## Computed volume per atom, density and maximum atomic spin moment of crystals that contain copper

The table below lists the volume per atom, density and maximum atomic spin moment of 10 crystals that contain copper, calculated with PBEsol in the unnamed plane-wave code.

| crystal | volume per atom (Å³) | density (g/cm³) | max. spin moment of an atom (μB) |
|---|---|---|---|
| Mg14FeCuO16 (P4/mmm) | 9.39 | 4.0 | 3.56 |
| MnCu2N2 (P-3m1) | 9.40 | 7.4 | 2.29 |
| Co2Cu (P2/m) | 10.72 | 9.4 | 1.67 |
| Co3Cu5 (P2/m) | 10.98 | 9.3 | 1.65 |
| Mn2Ni3Cu3 (P4mm) | 11.34 | 8.7 | 3.35 |
| CoCu5Pt (Cm) | 11.85 | 11.4 | 1.58 |
| Co2Cu4Pt (R3m) | 11.86 | 11.3 | 1.74 |
| NiCu2Pt (F-43m) | 12.18 | 13.0 | 0.36 |
| CoCu4Ag2Rh (P4/nmm) | 12.92 | 10.1 | 1.60 |
| BaCuF4 (Cmc2_1) | 14.30 | 5.4 | 0.72 |

No crystal here exceeds Mg14FeCuO16 in maximum atomic spin moment, and none falls below NiCu2Pt, whose value of 0.36 μB compares with 3.56 μB for Mg14FeCuO16. Sorting the table by maximum atomic spin moment shows the volume per atom changing in the opposite direction in most cases, if not in all. Among the crystals that break the pattern are Mn2Ni3Cu3 and Co2Cu, where a larger maximum atomic spin moment for Mn2Ni3Cu3 (3.35 μB against 1.67 μB) goes with a larger volume per atom (11.34 Å³ against 10.72 Å³).